## Band gaps in a set of crystals that contain calcium

The table below lists band gaps for 10 crystals that contain calcium, calculated with PBE in ABINIT. The crystal structures had been relaxed with r2SCAN before these calculations. The mean atomic mass column comes from the formulas, not from the calculations.

```
crystal,structure,mean atomic mass (u),band gap (eV)
CaSnO3,cubic perovskite,41.36,1.817
CaTiO3,cubic perovskite,27.19,1.955
SrCaHfPbO6,F-43m,60.94,2.652
CaHf2PbO6,Amm2,70.03,3.323
SrCaZrHfO6,F-43m,49.34,3.546
BaCaZrHfO6,Pm,54.31,3.592
CaCN2,R-3m,20.03,3.643
CaHfO3,cubic perovskite,53.31,3.754
BaCaHf2O6,Amm2,63.04,3.870
CaCl2,Pnnm,36.99,5.430
```

Across these crystals, the mean atomic mass does not follow the band gap in any obvious way.